# Density and volume per atom for a set of crystals that contain rubidium

Table 1 lists the density and volume per atom of 8 crystals that contain rubidium, calculated at the PBE level with VASP 6.6.1. From the formula alone, the mean atomic mass is fixed, so it is not a computed result.

| crystal | structure | density (g/cm³) | volume per atom (Å³) | mean atomic mass (u) |
|---|---|---|---|---|
| Cs2Rb3 | Pm-3m | 1.41 | 122.6 | 104 |
| Rb2Mg | I4/mcm | 1.81 | 59.8 | 65 |
| RbNa2 | R-3m | 1.35 | 54.0 | 44 |
| RbAs2 | I4/mcm | 3.30 | 39.4 | 78 |
| Rb2AlAuBr6 | Fm-3m | 4.58 | 31.7 | 87 |
| Rb2N | F-43m | 3.24 | 31.6 | 62 |
| RbGe2 | P4_2/nmc | 4.25 | 30.0 | 77 |
| RbPd3As | Pm-3m | 6.90 | 23.1 | 96 |

Among the crystals listed, the largest volume per atom is found for Cs2Rb3, at 122.6 Å³, while RbPd3As has the smallest, at 23.1 Å³. With few exceptions, the density is lower where the volume per atom is larger. Exceptions do occur. Cs2Rb3 has a larger volume per atom than RbNa2 (122.6 Å³ against 54.0 Å³), yet its density is higher (1.41 g/cm³ against 1.35 g/cm³). Although Cs2Rb3 has the larger volume per atom, it is the denser of the two because its atoms are heavier on average (104 u against 44 u for RbNa2). Density is the mean atomic mass divided by the volume per atom, so the higher mean mass outweighs the larger volume.